Lattice parameter b and lattice parameter a for crystals of space group Aem2 that contain selenium

We calculated the lattice parameter b and lattice parameter a of 7 crystals of space group Aem2 that contain selenium. The method was MACE-MPA-0, and the program was MACE. The results are in the table. The mean atomic mass came from the formula alone, not from the calculations.

| crystal | b (Å) | a (Å) | mean atomic mass (u) |
|---|---|---|---|
| MgSnSeC | 7.676 | 7.6588 | 58.50 |
| GaInCu2Se4 | 8.176 | 8.1451 | 78.44 |
| ZnIn2Se4 | 8.230 | 8.2050 | 87.27 |
| In2CdSe4 | 8.483 | 8.4679 | 93.99 |
| AlInAg2Se4 | 8.677 | 8.6380 | 84.18 |
| MgAg2GeSe4 | 8.825 | 8.4181 | 78.57 |
| Mg2ZnHgTe3Se | 9.008 | 9.0560 | 97.04 |

The lattice parameter a was largest for Mg2ZnHgTe3Se (9.0560 Å) and smallest for MgSnSeC (7.6588 Å). Lattice parameter a and lattice parameter b tended to rise together. A larger lattice parameter a usually came with a larger lattice parameter b. The tendency failed for In2CdSe4 and MgAg2GeSe4. In2CdSe4 had a larger lattice parameter a (8.4679 Å against 8.4181 Å). But its lattice parameter b of 8.483 Å was smaller than the 8.825 Å of MgAg2GeSe4.